Calculated values of outward shift of the neighbours, defect formation energy and maximum shift of a host atom are reported here for 11 indium vacancies in crystals that contain nitrogen. They were obtained with VASP at the PBE level.

<table>
<tr><th>crystal</th><th>crystal structure</th><th>defect</th><th>mean outward shift of neighbours (Å)</th><th>defect formation energy (eV)</th><th>max. shift of a host atom (Å)</th></tr>
<tr><td>AlIn5N6</td><td>P3m1</td><td>In vacancy (site 2 of 5), cell of 35 atoms</td><td>0.21</td><td>6.00</td><td>0.268</td></tr>
<tr><td>GaInN2</td><td>P3m1</td><td>In vacancy (site 2 of 3), cell of 35 atoms</td><td>0.12</td><td>5.90</td><td>0.245</td></tr>
<tr><td>AlIn3N4</td><td>Pm</td><td>In vacancy (site 2 of 3), cell of 31 atoms</td><td>0.12</td><td>5.86</td><td>0.248</td></tr>
<tr><td>InAlN2</td><td>P3m1</td><td>In vacancy (site 1 of 3), cell of 35 atoms</td><td>0.10</td><td>5.81</td><td>0.129</td></tr>
<tr><td>AlGaInN3</td><td>P3m1</td><td>In vacancy (site 2 of 2), cell of 35 atoms</td><td>0.07</td><td>5.36</td><td>0.183</td></tr>
<tr><td>Al3GaIn2N6</td><td>P3m1</td><td>In vacancy (site 2 of 2), cell of 35 atoms</td><td>0.04</td><td>5.11</td><td>0.177</td></tr>
<tr><td>Sc2InN3</td><td>C2/m</td><td>In vacancy, cell of 23 atoms</td><td>0.09</td><td>4.58</td><td>0.111</td></tr>
<tr><td>GdInN2</td><td>R-3m</td><td>In vacancy, cell of 27 atoms</td><td>0.19</td><td>4.02</td><td>0.190</td></tr>
<tr><td>Sc4AlIn2N7</td><td>R3m</td><td>In vacancy (site 2 of 2), cell of 41 atoms</td><td>0.13</td><td>3.93</td><td>0.175</td></tr>
<tr><td>In6P5N</td><td>C222</td><td>In vacancy (next to 1 N), cell of 23 atoms</td><td>0.49</td><td>3.92</td><td>0.486</td></tr>
<tr><td>Sc2AlInN4</td><td>Pmmm</td><td>In vacancy, cell of 31 atoms</td><td>0.10</td><td>3.12</td><td>0.178</td></tr>
</table>

As a rule, though not in every case, the maximum shift of a host atom is larger for crystals whose outward shift of the neighbours is larger. The In vacancy in Sc4AlIn2N7 and the In vacancy in AlGaInN3 depart from this trend: the In vacancy in Sc4AlIn2N7 has the larger outward shift of the neighbours (0.13 Å against 0.07 Å), yet its maximum shift of a host atom is smaller (0.175 Å against 0.183 Å). The In vacancy in In6P5N shows the largest maximum shift of a host atom of all entries, 0.486 Å. At the other end of the range lies the In vacancy in Sc2InN3, with 0.111 Å. Only neutral defects were treated, with the pure elements taken as the source and sink of exchanged atoms.